## Table: density of states near the Fermi level and mean nearest-neighbour distance for films that contain gold

I calculated the density of states near the Fermi level and mean nearest-neighbour distance of 7 films that contain gold with PBEsol in VASP. The results are in the table.

| crystal | crystal structure | film | DOS within 0.2 eV of the Fermi level (states/eV per atom) | mean nearest-neighbour distance (Å) |
|---|---|---|---|---|
| InAuO2(10-10) | R-3m | 3.8 Å | 0.9 | 2.014 |
| CdAu(11-20) | R-3m | 10.5 Å | 0.4 | 2.840 |
| TiAg2Au(110) | P4/mmm | 7.1 Å | 0.9 | 2.770 |
| Ag2Au3(001) | Immm | 21.5 Å | 0.3 | 2.833 |
| Au3Pd2(111) | – | 12 Å, Pd at the surface | 0.6 | 2.789 |
| Mn2AlAu(110) | Pmmm | 4.5 Å | 1.0 | 2.643 |
| AuSn(110) | CsCl type | 14.8 Å | 0.4 | 2.953 |

The density of states near the Fermi level ranges from 0.3 states/eV per atom for Ag2Au3(001) to 1.0 states/eV per atom for Mn2AlAu(110). On the whole, the density of states near the Fermi level is lower where the mean nearest-neighbour distance is larger. Compare AuSn(110) with Ag2Au3(001): mean nearest-neighbour distance 2.953 Å against 2.833 Å, density of states near the Fermi level 0.4 states/eV per atom against 0.3 states/eV per atom. The mean nearest-neighbour distance of AuSn(110) is larger, and still its density of states near the Fermi level is higher. The mean nearest-neighbour distance of TiAg2Au(110) is 2.770 Å, that of Au3Pd2(111) 2.789 Å, almost equal. Their densities of states near the Fermi level differ clearly, 0.9 states/eV per atom against 0.6 states/eV per atom.